The table lists the electron affinity, ionisation energy and band gap of 9 films that contain zinc. All values were calculated with PBE+D3(BJ) in SIESTA. All structures were first relaxed with PBEsol. The calculations here used those structures.

```
crystal          crystal structure    film  electron affinity (eV)  ionisation energy (eV)  band gap (eV)
ZnSb2O6(001)              P4_2/mnm   4.7 Å                   5.861                    6.85           0.99
ZnCdHg4Se6(010)                 Cm   6.4 Å                   4.113                    5.45           1.34
ZnSnO3(001)                   C2/m  17.7 Å                   6.118                    7.46           1.34
MgZn2CdO4(010)                  Cm   5.0 Å                   3.924                    5.63           1.71
MgZnO2(11-20)                  R3m   8.1 Å                   3.128                    5.21           2.08
ZnGa2S4(101)                 I-42m   9.3 Å                   3.824                    6.08           2.25
MgZnSeS(11-20)                 R3m  10.0 Å                   3.298                    5.89           2.59
ZnTe(10-10)               wurtzite   3.7 Å                   2.588                    5.23           2.64
MgZn3S4(100)                Pmn2_1   9.6 Å                   2.870                    6.01           3.14
```

Crystals with a larger electron affinity mostly have a smaller band gap. ZnSnO3(001) and ZnSb2O6(001) go against this trend. ZnSnO3(001) has the larger electron affinity of the two, 6.118 eV against 5.861 eV. Yet its band gap is larger: 1.34 eV against 0.99 eV.